Crystals that contain rhodium: longitudinal speed of sound and shear modulus

Here are 9 crystals that contain rhodium. Their longitudinal speed of sound and shear modulus were calculated with PET-OMat-S in UPET.

```
crystal	longitudinal speed of sound (km/s)	shear modulus (GPa)
NiRhRu2 (Pmmm)	6.19	138
TiCo3Rh3Mo (P4mm)	6.20	127
TaVRh2 (P4/mmm)	5.26	89
CoCu2Pt2Rh (Pmm2)	4.55	73
ScFeRh (Imma)	5.02	56
Al3CoNiRh (Immm)	5.98	52
Al2CuRh (Heusler)	5.68	51
LaYRh2As2 (Pmm2)	4.24	22
PtRhPb4 (I422)	2.76	18
```

Where the longitudinal speed of sound is higher, the shear modulus is mostly higher as well. Compare Al2CuRh and CoCu2Pt2Rh: the longitudinal speed of sound of Al2CuRh is higher (5.68 km/s against 4.55 km/s), while its shear modulus is lower (51 GPa against 73 GPa).

Al3CoNiRh is likewise an exception. Compared with TaVRh2, it has the higher longitudinal speed of sound (5.98 km/s against 5.26 km/s), while its shear modulus (52 GPa) is lower than that of TaVRh2 (89 GPa). The shear modulus ranges from 18 GPa for PtRhPb4 to 138 GPa for NiRhRu2.